## Crystals of space group P6_3/mmc compared by density and band gap

For 8 crystals of space group P6_3/mmc we computed the density and band gap at the PBE+D3 level in VASP. The results are given in the following table. The mean atomic mass is not a calculated result. It follows directly from the formula.

| crystal | density (g/cm³) | mean atomic mass (u) | band gap (eV) |
|---|---|---|---|
| Na3P | 1.846 | 25.0 | 0.55 |
| Al | 2.775 | 27.0 | 0.00 |
| Rb2S | 3.374 | 67.7 | 2.00 |
| AlInGe | 5.200 | 71.5 | 0.00 |
| GaTe | 5.272 | 98.7 | 0.18 |
| Sn | 5.460 | 118.7 | 0.00 |
| GaInGe | 6.150 | 85.7 | 0.00 |
| Au2Bi | 15.302 | 201.0 | 0.00 |

Looking at the density, Au2Bi comes out on top with 15.302 g/cm³, and Na3P comes last with 1.846 g/cm³. Broadly speaking, the crystals whose mean atomic mass is higher are also the ones whose density is higher.

The trend does not hold for GaTe and GaInGe. The mean atomic mass is 98.7 u for GaTe and 85.7 u for GaInGe, while the density is 5.272 g/cm³ for GaTe, which is lower than the 6.150 g/cm³ of GaInGe. A volume per atom of 31.1 Å³, against 23.1 Å³ for GaInGe, is what makes GaTe the less dense crystal, despite its heavier atoms.

Measured band gaps are usually larger than those calculated with PBE+D3.